# Density and formation energy calculated for crystals of three elements

Using VASP with r2SCAN-L, we computed the density and formation energy of 8 crystals of three elements, and the table reports the results.

| crystal | density (g/cm³) | formation energy (eV/atom) |
|---|---|---|
| ZnGeAs2 (I-42d) | 5.24 | -0.204 |
| Si3SnO8 (P3) | 2.65 | -2.452 |
| Cd8CuPt3 (Pm-3m) | 9.77 | -0.185 |
| ScBiS2 (C2/c) | 5.35 | -1.401 |
| TaAlN (P4/nmm) | 9.32 | -0.649 |
| Co6PdRu (Pmm2) | 9.82 | 0.139 |
| Cd8Cu3Pt (Pm-3m) | 8.45 | 0.005 |
| Ti2AlW (P4/mmm) | 7.90 | -0.295 |

The density and the formation energy broadly rise together: a higher density usually goes with a higher formation energy. Compared with ZnGeAs2, TaAlN has a higher density (9.32 g/cm³ versus 5.24 g/cm³) but a formation energy that is lower (-0.649 eV/atom versus -0.204 eV/atom), contrary to the general tendency. The highest formation energy in the table belongs to Co6PdRu (0.139 eV/atom), and the lowest to Si3SnO8 (-2.452 eV/atom).